### Crystals that contain titanium: formation energy, mean nearest-neighbour distance and minimum direct gap

With LDA in Quantum ESPRESSO, the formation energy, mean nearest-neighbour distance and minimum direct gap were calculated for 7 crystals that contain titanium. The table collects the results. Unlike the other columns, the mean atomic mass was not calculated but taken from the formula.

<table>
<tr><th>crystal</th><th>formation energy (eV/atom)</th><th>mean nearest-neighbour distance (Å)</th><th>minimum direct gap (eV)</th><th>mean atomic mass (u)</th></tr>
<tr><td>SrSc2TiO6 (R3)</td><td>−3.6508</td><td>2.02</td><td>3.5</td><td>32.1</td></tr>
<tr><td>Sr3ZrTi2O9 (P-3m1)</td><td>−3.5904</td><td>2.10</td><td>2.4</td><td>39.6</td></tr>
<tr><td>SrTiO3 (cubic perovskite)</td><td>−3.5792</td><td>2.09</td><td>2.2</td><td>36.7</td></tr>
<tr><td>SrCaTi2O6 (Fm-3m)</td><td>−3.5352</td><td>2.08</td><td>1.9</td><td>31.9</td></tr>
<tr><td>Ba2TiSnO6 (P4/mmm)</td><td>−3.0411</td><td>2.14</td><td>2.1</td><td>53.7</td></tr>
<tr><td>Ti3SiC4 (P-43m)</td><td>−0.0335</td><td>1.94</td><td>0.6</td><td>27.5</td></tr>
<tr><td>Ti3SnC4 (P-43m)</td><td>0.1587</td><td>2.04</td><td>1.3</td><td>38.8</td></tr>
</table>

Crystals with a larger mean nearest-neighbour distance mostly have a higher mean atomic mass as well, though the rule does not hold for every pair. One exception is SrTiO3: its mean nearest-neighbour distance is larger than that of Ti3SnC4 (2.09 Å against 2.04 Å), yet its mean atomic mass is lower, at 36.7 u against 38.8 u. The largest mean nearest-neighbour distance in the table belongs to Ba2TiSnO6, at 2.14 Å, and the smallest to Ti3SiC4, at 1.94 Å.